This table collects electron affinity, ionisation energy and band gap for 9 films with (010) faces, each calculated with PBEsol in VASP 6.6.1. The calculations start from structures already relaxed with PBE.

| crystal | crystal structure | film | electron affinity (eV) | ionisation energy (eV) | band gap (eV) |
|---|---|---|---|---|---|
| Li4SiGeS6(010) | Cm | 11.8 Å | 3.6 | 6.0 | 2.4 |
| AlGaInAs3(010) | Imm2 | 8.3 Å | 4.0 | 5.0 | 1.0 |
| Al4SbAsP2(010) | Cm | 6.1 Å | 5.1 | 5.3 | 0.2 |
| YTaO4(010) | P2/c | 11.1 Å | 3.5 | 7.6 | 4.0 |
| HfTi2Si3C6(010) | Cm | 14.5 Å | 3.8 | 4.2 | 0.5 |
| HfO2(010) | Pca2_1 | 10.1 Å | 3.6 | 7.1 | 3.5 |
| TiO2(010) | Pbca | 9.3 Å | 5.3 | 7.9 | 2.6 |
| BeCd2Se2S(010) | Imm2 | 12.3 Å | 4.1 | 5.5 | 1.3 |
| Ge3TeSeS(010) | Cm | 6.0 Å | 4.4 | 5.1 | 0.6 |

The largest band gap in the table belongs to YTaO4(010), at 4.0 eV, and the smallest to Al4SbAsP2(010), at 0.2 eV. Crystals with a higher ionisation energy mostly have a larger band gap as well. The trend does not hold for Al4SbAsP2(010) and AlGaInAs3(010). Although the ionisation energy of Al4SbAsP2(010) is higher (5.3 eV versus 5.0 eV), its band gap is smaller (0.2 eV versus 1.0 eV).